The table lists the band gaps of 15 crystals that contain arsenic, calculated with B3LYP in VASP. Structural relaxation had been carried out with PBE before the present calculations. The mean atomic mass follows from the formula alone and does not depend on the calculations.

```json
[
  {"crystal": "GaAl3As4 (Pm)", "band gap (eV)": 2.2, "mean atomic mass (u)": 56.3},
  {"crystal": "AlGaIn2As4 (P-42m)", "band gap (eV)": 1.2, "mean atomic mass (u)": 78.3},
  {"crystal": "Ga4Sb3As (Cm)", "band gap (eV)": 0.4, "mean atomic mass (u)": 89.9},
  {"crystal": "AlGa2In2As5 (Cm)", "band gap (eV)": 1.1, "mean atomic mass (u)": 77.1},
  {"crystal": "Ga3InAs4 (P-43m)", "band gap (eV)": 0.8, "mean atomic mass (u)": 78.0},
  {"crystal": "AlGa3SbAs2P (Pm)", "band gap (eV)": 0.8, "mean atomic mass (u)": 67.3},
  {"crystal": "In8Sb3As3P2 (P3m1)", "band gap (eV)": 0.4, "mean atomic mass (u)": 98.2},
  {"crystal": "Al3SbAsP (Imm2)", "band gap (eV)": 2.3, "mean atomic mass (u)": 51.4},
  {"crystal": "ScAs (zinc blende)", "band gap (eV)": 2.9, "mean atomic mass (u)": 59.9},
  {"crystal": "AlIn5As6 (P3m1)", "band gap (eV)": 0.7, "mean atomic mass (u)": 87.6},
  {"crystal": "Ga5In3SbAsP6 (Cm)", "band gap (eV)": 1.0, "mean atomic mass (u)": 67.2},
  {"crystal": "Ga3InAs3P (Pmm2)", "band gap (eV)": 1.2, "mean atomic mass (u)": 72.5},
  {"crystal": "Al3InAs4 (Pm)", "band gap (eV)": 2.2, "mean atomic mass (u)": 61.9},
  {"crystal": "Al2InSb2As (P3m1)", "band gap (eV)": 0.8, "mean atomic mass (u)": 81.2},
  {"crystal": "Cs2AsPH4O8 (Pm)", "band gap (eV)": 6.1, "mean atomic mass (u)": 31.5}
]
```

The 9 crystals that contain indium have a mean band gap of 1.0 eV, compared with 2.4 eV for the others. The band gap mostly decreases as the mean atomic mass increases. Compared with AlGa3SbAs2P, AlGaIn2As4 has a higher mean atomic mass (78.3 u against 67.3 u) but a larger band gap (1.2 eV against 0.8 eV), contrary to the trend. Calculations of this kind do not show whether all of these crystals can be made, and some exist only on paper.